Table of elastic constant C13 and volume per atom for crystals of space group P4/mmm that contain silicon

All values of elastic constant C13 and volume per atom in this table come from r2SCAN calculations performed with the unnamed code on 7 crystals of space group P4/mmm that contain silicon.

<table>
<tr><th>crystal</th><th>C13 (GPa)</th><th>volume per atom (Å³)</th></tr>
<tr><td>ZrHfSiGe</td><td>42.5</td><td>19.8</td></tr>
<tr><td>ZrHfSiB</td><td>43.3</td><td>16.9</td></tr>
<tr><td>Hf2SiC</td><td>60.5</td><td>15.8</td></tr>
<tr><td>Nb2SiC</td><td>81.3</td><td>14.1</td></tr>
<tr><td>Ta2SiC</td><td>86.6</td><td>14.0</td></tr>
<tr><td>FeSi2</td><td>102.5</td><td>12.2</td></tr>
<tr><td>V2SiC</td><td>84.5</td><td>11.6</td></tr>
</table>

In most cases, a higher elastic constant C13 goes together with a smaller volume per atom. An exception is Ta2SiC: its elastic constant C13 (86.6 GPa) is higher than that of V2SiC (84.5 GPa), yet its volume per atom, 14.0 Å³, is larger than that of V2SiC (11.6 Å³).